Listed are 11 crystals of space group P6_3/m with their band gap on the k-point mesh and maximum atomic spin moment, as calculated with PBE+U in VASP 6.6.1. Gaps under 0.1 eV are given as zero.

```
crystal,gap on the k-point mesh (eV),max. spin moment of an atom (μB)
Rb2VSi3O9,1.8,1.00
Ni2S3O9,0.6,1.75
Co2Te3O9,1.3,3.08
Na2MnGe3O9,2.3,3.09
Mn2Se3O9,0.0,4.16
Eu3FeC3,0.0,6.68
Eu3Fe2C6,0.0,6.69
Eu3MnFeC6,0.0,6.70
GdIr3SiB3,0.0,6.87
Gd3MnFeC6,0.0,6.90
Gd3IrRu,0.0,6.98
```

- A larger maximum atomic spin moment generally goes with a smaller band gap on the k-point mesh in this set.
- An exception: the maximum atomic spin moment of Na2MnGe3O9 is larger than that of Ni2S3O9 (3.09 μB against 1.75 μB), whereas its band gap on the k-point mesh is larger (2.3 eV against 0.6 eV).
- The mean maximum atomic spin moment is 2.62 μB for the 5 crystals that contain oxygen and 6.80 μB for the remainder.
- The maximum atomic spin moment of Co2Te3O9 (3.08 μB) is close to that of Na2MnGe3O9 (3.09 μB), yet their band gap on the k-point mesh differs clearly, 1.3 eV against 2.3 eV.